# Computed surface energy, band gap and mean nearest-neighbour distance of films with (11-20) faces that contain oxygen

I ran PBEsol calculations in VASP 6.6.1 for 11 films with (11-20) faces that contain oxygen, and the table gives the surface energy, band gap and mean nearest-neighbour distance that came out of them.

| crystal | crystal structure | film | surface energy (J/m²) | band gap (eV) | mean nearest-neighbour distance (Å) |
|---|---|---|---|---|---|
| LiNbO3(11-20) | R-3 | 5.2 Å | 0.59 | 3.67 | 1.8858 |
| HfTeO(11-20) | P3m1 | 5.3 Å | 0.68 | 1.07 | 2.2248 |
| MgZnCdO3(11-20) | P3m1 | 5.0 Å | 1.01 | 1.53 | 1.9317 |
| KScO2(11-20) | R-3m | 9.6 Å | 1.03 | 2.73 | 2.1823 |
| Y2ScAlO6(11-20) | P-6m2 | 3.5 Å | 1.04 | 3.60 | 1.9459 |
| La2ZnNiO6(11-20) | R-3 | 8.2 Å | 1.18 | 0.42 | 1.9675 |
| MgZn3O4(11-20) | P3m1 | 4.9 Å | 1.18 | 1.88 | 1.9008 |
| AlBiO3(11-20) | R3c | 10.7 Å | 1.35 | 2.16 | 1.9442 |
| CoNiO2(11-20) | R-3m | 5.6 Å | 1.49 | 0.00 | 1.7948 |
| MgGeO3(11-20) | R-3 | 9.9 Å | 1.52 | 2.61 | 1.8795 |
| Ti2NO(11-20) | R-3m | 9.0 Å | 2.57 | 0.00 | 2.0223 |

As far as this table goes, the mean nearest-neighbour distance does not follow the surface energy in any recognisable way. Of all the crystals here, HfTeO(11-20) has the largest mean nearest-neighbour distance (2.2248 Å), while CoNiO2(11-20) has the smallest (1.7948 Å).